### Calculated minimum direct gap, ionisation energy and electron affinity of films that contain carbon

The table below lists the minimum direct gap, ionisation energy and electron affinity of 9 films that contain carbon, all of which were calculated with HSE06@PBE in GPAW 26.7.0. The geometries entering the calculations had been obtained earlier by relaxation with PBE.

```
crystal        crystal structure             film  minimum direct gap (eV)  ionisation energy (eV)  electron affinity (eV)
PbCO3(001)                  Pnma           17.1 Å                      5.0                     7.3                    2.31
MgC2(001)                 I4/mmm            5.6 Å                      4.8                     7.7                    3.17
CaCN2(11-20)                R-3m            7.4 Å                      4.3                     5.5                    1.40
SiC(110)             zinc blende  9.2 Å, H-capped                      3.0                     5.7                    2.70
Al2CS(11-20)                 R3m            6.9 Å                      2.0                     5.4                    3.39
ZrSiC2(11-20)                R3m            9.9 Å                      1.6                     4.0                    2.48
Si3Pb2C5(100)                 C2           15.0 Å                      1.5                     4.4                    2.96
Al2TeC(11-20)                R3m            9.2 Å                      1.4                     4.9                    3.69
SiPbC2(11-20)               P3m1            6.8 Å                      0.8                     5.2                    4.42
```

As a rule, though not without exceptions, the crystals with a larger minimum direct gap are those with a smaller electron affinity. One pair that departs from this trend is MgC2(001) and ZrSiC2(11-20). Although the minimum direct gap of MgC2(001) is larger (4.8 eV compared with 1.6 eV), its electron affinity of 3.17 eV is larger than the 2.48 eV found for ZrSiC2(11-20). The calculated electron affinity reaches its largest value for SiPbC2(11-20), namely 4.42 eV, and its smallest for CaCN2(11-20), namely 1.40 eV.